**Calculated maximum zone-centre phonon frequency without LO shift and shear modulus for a set of crystals of three elements**

We report the maximum zone-centre phonon frequency without LO shift and shear modulus of 19 crystals of three elements. All values were obtained from SevenNet-0 calculations performed with SevenNet.

```
crystal      structure  max. phonon at Γ, no LO shift (cm⁻¹)  shear modulus (GPa)
SrCa6Si         P4/mmm                                 174.5                    7
NiAuSn8           C222                                 148.8                    9
MgZn5Te6            R3                                 246.0                   14
MgAg4Sn          F-43m                                 243.3                   17
Al6Sb5As          P3m1                                 306.4                   19
LaAuSi          I4_1md                                 284.1                   21
KInIr     half-Heusler                                 168.7                   22
Au2PdPt           P2/m                                 140.9                   27
YTaPt2            Amm2                                 169.3                   33
Al4As3P           Amm2                                 372.1                   37
Al6Co2Ni         P-3m1                                 299.7                   43
HfWSi2          Pmc2_1                                 404.6                   49
Al2PdRu         P4/mmm                                 361.8                   49
Co2RhIr           R-3m                                 238.9                   64
NbRuO4          P2_1/c                                 600.8                   66
YTaO4             P2_1                                 763.9                   73
CrMoO6          P4/mmm                                 629.6                   79
ZrMoN2            Pmm2                                 565.5                  108
Zr3Ti2N5          C2/m                                 503.3                  114
```

In general, the maximum zone-centre phonon frequency without LO shift is higher where the shear modulus is higher, although the relation is not strict. One departure from the trend concerns Au2PdPt and MgZn5Te6: the shear modulus of Au2PdPt is higher (27 GPa versus 14 GPa), yet its maximum zone-centre phonon frequency without LO shift (140.9 cm⁻¹) is lower than that of MgZn5Te6 (246.0 cm⁻¹). Averaged over the 3 crystals that contain oxygen, the shear modulus is 73 GPa. The other crystals average 40 GPa.